# Computed values of substitution energy, distance to the site's neighbours and change in volume per atom across bismuth-doped crystals

For 9 bismuth-doped crystals, the substitution energy, distance to the site's neighbours and change in volume per atom were calculated with SevenNet-l3i5 using SevenNet. The results are collected in the following table.

```
crystal,crystal structure,defect,substitution energy (eV),mean distance to neighbours (Å),change in volume (%)
TaWN2,Pmm2,"Bi-doped, cell of 24 atoms",6.0,2.4897,2.4
CaLa2SnO6,R-3,"Bi-doped, cell of 40 atoms",2.7,2.2583,3.4
PtIrSi2,Pmn2_1,"Bi-doped, cell of 32 atoms",2.1,2.8464,3.1
Si4SnC5,P3m1,"Bi-doped, cell of 40 atoms",2.0,2.2691,1.2
TiSn3SeS7,Cm,"Bi-doped, cell of 24 atoms",0.8,2.7553,2.1
MgCu4Sn,F-43m,"Bi-doped, cell of 24 atoms",0.5,3.0282,1.4
SnPb2Se3,P-3m1,"Bi-doped, cell of 24 atoms",0.4,3.0208,0.6
Sb,R-3m,"Bi-doped, cell of 32 atoms",0.0,3.2404,0.5
Ta2Cd2O7,Fd-3m,"Bi-doped, cell of 44 atoms",-0.1,2.3773,0.3
```

In general, the change in volume per atom is larger where the substitution energy is higher, with some exceptions. The tendency does not hold for Bi-doped TaWN2 and Bi-doped CaLa2SnO6: with 6.0 eV the substitution energy of Bi-doped TaWN2 is higher than the 2.7 eV of Bi-doped CaLa2SnO6, while the change in volume per atom of Bi-doped TaWN2, 2.4 %, is smaller than that of Bi-doped CaLa2SnO6, 3.4 %. At the two ends of the range in substitution energy are Bi-doped Ta2Cd2O7, with −0.1 eV, and Bi-doped TaWN2, with 6.0 eV.

Defect energies are stated for neutral defects, with atoms exchanged with the pure elements.